The table lists the Fermi velocity, density and bulk modulus of 15 elemental crystals, all calculated with PBE in GPAW.

| crystal | mean Fermi velocity (×10⁵ m/s) | density (g/cm³) | bulk modulus (GPa) |
|---|---|---|---|
| Au (fcc) | 13.298 | 18.0 | 139 |
| Hf (P6/mmm) | 3.141 | 13.3 | 109 |
| Ru (fcc) | 6.673 | 12.2 | 305 |
| Ag (P6_3/mmc) | 13.578 | 10.1 | 91 |
| Ag (fcc) | 13.923 | 10.0 | 91 |
| Pb (diamond) | 7.676 | 7.9 | 26 |
| Zr (fcc) | 4.798 | 6.6 | 91 |
| Te (Pm-3m) | 15.548 | 6.5 | 51 |
| Ge (I4_1/amd) | 13.199 | 6.3 | 69 |
| Ge (Pm-3m) | 13.932 | 6.1 | 70 |
| Ga (Cmce) | 7.474 | 5.6 | 49 |
| Si (I4_1/amd) | 12.553 | 3.0 | 108 |
| Cs (bcc) | 5.437 | 1.9 | 2 |
| Ca (P6_3/mmc) | 2.976 | 1.6 | 17 |
| Na (I4/mmm) | 10.677 | 1.0 | 8 |

Of the crystals in the table, Au has the highest density, at 18.0 g/cm³, and Na the lowest, at 1.0 g/cm³. On the whole, the bulk modulus is higher where the density is higher. The tendency fails for Pb relative to Si: the density is higher for Pb (7.9 g/cm³, as against 3.0 g/cm³), whereas the bulk modulus is lower (26 GPa, as against 108 GPa).